We ran MACE-MPA-0 calculations in MACE 0.3.16 for 8 crystals that contain tin. The table shows the resulting maximum zone-centre phonon frequency without LO shift, bulk modulus and Poisson's ratio.

```
crystal        structure  max. phonon at Γ, no LO shift (cm⁻¹)  bulk modulus (GPa)  Poisson's ratio
SiSn2Pb7             R3m                                246.36                30.2           0.3892
Cu4Hg2GeSnSe8       Amm2                                226.02                51.4           0.3429
Zr3GeSn2              Cm                                220.51               100.2           0.3486
Cu12Sn3Sb           Pmm2                                190.43               103.8           0.3651
Cd2SiSnN4             Pc                                749.95               132.7           0.3208
CoNi3Cu2Sn2           Pm                                221.38               145.9           0.3438
Sr2ZrSnO6          Fm-3m                                777.04               148.0           0.2575
ZrHfSiSnO8          Pmmm                                837.72               208.1           0.3065
```

The Poisson's ratio ranges from 0.2575 for Sr2ZrSnO6 to 0.3892 for SiSn2Pb7. The bulk modulus and the Poisson's ratio tend to move in opposite directions. Cu12Sn3Sb breaks the pattern when set beside Cu4Hg2GeSnSe8. Its bulk modulus is higher (103.8 GPa against 51.4 GPa). Its Poisson's ratio, however, is higher (0.3651 against 0.3429). Among the entries, 3 contain zirconium. Their Poisson's ratio averages 0.3042, while the other crystals average 0.3524.